## Worked example: density of states near the Fermi level and surface energy of films with (100) faces

All the values in the table below come from calculations, not measurements: PBE in CP2K was used to work out the density of states near the Fermi level and surface energy of 11 films with (100) faces.

| crystal | crystal structure | film | DOS within 0.2 eV of the Fermi level (states/eV per atom) | surface energy (J/m²) |
|---|---|---|---|---|
| Zr2Ti3N5(100) | C2/m | 18.0 Å | 0.44 | 2.560 |
| W2MoSi6(100) | C2/m | 5.9 Å | 0.47 | 2.430 |
| Ta2AsP(100) | Imm2 | 10.1 Å | 0.43 | 2.390 |
| MnP(100) | Pnma | 7.8 Å | 0.67 | 2.343 |
| NiSi(100) | Pnma | 10.4 Å | 0.41 | 2.139 |
| Ni2SiGe(100) | Pmn2_1 | 10.2 Å | 0.40 | 1.611 |
| HfNiSi2(100) | Pmn2_1 | 3.9 Å | 0.42 | 1.504 |
| Al4CuPt(100) | I422 | 6.1 Å | 0.45 | 1.354 |
| LaCu2Ge2(100) | I4/mmm | 8.5 Å | 0.53 | 1.263 |
| Si2Ge3Pb(100) | I-4m2 | 4.1 Å | 0.53 | 0.630 |
| NaAlGe(100) | P4/nmm | 6.3 Å | 0.31 | 0.612 |

Of the crystals in the table, MnP(100) has the highest density of states near the Fermi level, at 0.67 states/eV per atom, and NaAlGe(100) has the lowest, at 0.31 states/eV per atom. Sorting the table by surface energy does not put the density of states near the Fermi level into any recognisable order.